I ran PBE calculations in the unnamed plane-wave code for 15 crystals with the rock-salt structure, and the table gives the resulting elastic constant C44, elastic constant C12 and Young's modulus. The mean atomic mass was derived from the formula rather than from the runs.

| crystal | C44 (GPa) | C12 (GPa) | Young's modulus (GPa) | mean atomic mass (u) |
|---|---|---|---|---|
| MgSe | 42.35 | 34 | 101.28 | 51.6 |
| VC | 195.88 | 136 | 529.11 | 31.5 |
| PbS | 20.05 | 17 | 76.31 | 119.6 |
| CsF | 7.97 | 12 | 24.81 | 76.0 |
| MgTe | 29.88 | 25 | 75.42 | 76.0 |
| YSe | 12.49 | 23 | 79.95 | 83.9 |
| ZrC | 152.70 | 105 | 391.10 | 51.6 |
| TlCl | 4.25 | 9 | 18.50 | 119.9 |
| ZnO | 82.82 | 140 | 163.14 | 40.7 |
| LuS | 17.00 | 24 | 109.60 | 103.5 |
| TlI | 3.10 | 4 | 15.55 | 165.6 |
| SnAs | 23.53 | 26 | 86.14 | 96.8 |
| YTe | 7.26 | 16 | 58.78 | 108.3 |
| CdO | 47.35 | 100 | 119.30 | 64.2 |
| ScAs | 41.23 | 33 | 133.72 | 59.9 |

Crystals with a higher elastic constant C12 mostly had a higher Young's modulus as well. This did not hold for MgTe compared with YSe. With a higher elastic constant C12 of 25 GPa against 23 GPa, MgTe still had a lower Young's modulus, 75.42 GPa against 79.95 GPa. The lowest Young's modulus belonged to TlI (15.55 GPa) and the highest Young's modulus to VC (529.11 GPa).